Films with (11-20) faces: minimum direct gap, electron affinity and ionisation energy

The table below lists the minimum direct gap, electron affinity and ionisation energy of 10 films with (11-20) faces, calculated with PBE+D3 in VASP. The crystal structures used in these calculations had previously been relaxed with PBEsol.

\begin{tabular}{lrrrrr}
\hline
crystal & crystal structure & film & minimum direct gap (eV) & electron affinity (eV) & ionisation energy (eV) \\
\hline
AlBP2(11-20) & R3m & 5.3 Å & 0.85 & 3.9 & 4.57 \\
MgSiN2(11-20) & R3m & 9.2 Å & 1.57 & 3.1 & 4.66 \\
Si2PbC3(11-20) & P3m1 & 6.6 Å & 0.43 & 4.6 & 5.02 \\
HgZnTe2(11-20) & R3m & 6.7 Å & 1.11 & 3.9 & 5.02 \\
Al3As2P(11-20) & P3m1 & 9.9 Å & 1.03 & 4.6 & 5.43 \\
Cd2HgSeS2(11-20) & P3m1 & 6.3 Å & 1.38 & 4.2 & 5.61 \\
AlAgS2(11-20) & P3m1 & 15.7 Å & 1.61 & 4.1 & 5.75 \\
GaAlN2(11-20) & P3m1 & 6.3 Å & 2.26 & 3.6 & 5.83 \\
AlN(11-20) & wurtzite & 9.3 Å & 2.98 & 2.9 & 5.84 \\
CaSb2O6(11-20) & P-31m & 7.9 Å & 1.72 & 5.4 & 7.13 \\
\hline
\end{tabular}

The ionisation energy ranges from 4.57 eV for AlBP2(11-20) to 7.13 eV for CaSb2O6(11-20). The ionisation energy and the minimum direct gap tend to increase together: crystals with a higher ionisation energy mostly show a larger minimum direct gap.

Compared with MgSiN2(11-20), Al3As2P(11-20) has the higher ionisation energy (5.43 eV against 4.66 eV) and nevertheless the smaller minimum direct gap (1.03 eV against 1.57 eV), contrary to the tendency. Although the ionisation energy of AlAgS2(11-20) (5.75 eV) is close to that of AlN(11-20) (5.84 eV), the two differ markedly in minimum direct gap, with 1.61 eV and 2.98 eV.